This table collects calculated densities of states near the Fermi level for 9 crystals that contain nickel, obtained with LDA as implemented in Quantum ESPRESSO. All calculations use structures relaxed beforehand with r2SCAN. The column of mean atomic mass derives from the chemical formula rather than from the calculations.

| crystal | structure | mean atomic mass (u) | DOS within 0.2 eV of the Fermi level (states/eV per atom) |
|---|---|---|---|
| NiPt3Si3Ge | Pm | 100 | 0.289 |
| Al4NiCuPt2 | Cmmm | 78 | 0.298 |
| CoNiPt2Si4 | Pm | 78 | 0.300 |
| Al3Ni2Pt | P4/mmm | 66 | 0.379 |
| NiAuSn8 | C222 | 121 | 0.427 |
| Hf2TiNiSi4 | Pm | 72 | 0.522 |
| HfCoNiSi2 | Cccm | 70 | 0.586 |
| TiNiGe | P-62m | 60 | 0.675 |
| SrNi2O3 | Cmmm | 42 | 0.692 |

- Where the density of states near the Fermi level is higher, the mean atomic mass is in most cases lower.
- Compared with Al4NiCuPt2, NiAuSn8 has the higher density of states near the Fermi level (0.427 states/eV per atom against 0.298 states/eV per atom), but its mean atomic mass, 121 u, is higher than the 78 u of Al4NiCuPt2.
- A further exception is found for Hf2TiNiSi4 and Al3Ni2Pt: Hf2TiNiSi4 has the higher density of states near the Fermi level (0.522 states/eV per atom against 0.379 states/eV per atom), yet its mean atomic mass is higher, at 72 u compared with 66 u for Al3Ni2Pt.
- For density of states near the Fermi level, the extremes are SrNi2O3 with 0.692 states/eV per atom and NiPt3Si3Ge with 0.289 states/eV per atom.
- Taking only the 4 crystals that contain platinum, the mean density of states near the Fermi level comes to 0.317 states/eV per atom. The remaining crystals give 0.580 states/eV per atom.